This section collects lattice parameter a and formation energy for 10 crystals of space group P312. All values are my own LDA results from SIESTA.

| crystal | a (Å) | formation energy (eV/atom) |
|---|---|---|
| InAg5BiO6 | 5.831 | −0.8177 |
| InAg5SbO6 | 5.665 | −0.9083 |
| InAg5AsO6 | 5.551 | −0.8478 |
| V6BiN2 | 5.529 | −0.3881 |
| InAg5PO6 | 5.423 | −1.0313 |
| V6AsN2 | 5.232 | −0.7758 |
| TaAl10Re | 4.852 | −0.2280 |
| TaCrAl10 | 4.838 | −0.1430 |
| TaMnAl10 | 4.824 | −0.1680 |
| TaAl10Fe | 4.815 | −0.1639 |

I find the largest value of formation energy for TaCrAl10, −0.1430 eV/atom, and the smallest for InAg5PO6, −1.0313 eV/atom. I see a general tendency for the lattice parameter a to decrease as the formation energy increases. InAg5BiO6 and InAg5PO6 go against this: InAg5BiO6 has the higher formation energy of the two (−0.8177 eV/atom against −1.0313 eV/atom), yet its lattice parameter a is larger (5.831 Å against 5.423 Å). Down the group, the formation energy shows no steady trend: InAg5PO6 −1.0313 eV/atom, InAg5AsO6 −0.8478 eV/atom, InAg5SbO6 −0.9083 eV/atom, InAg5BiO6 −0.8177 eV/atom.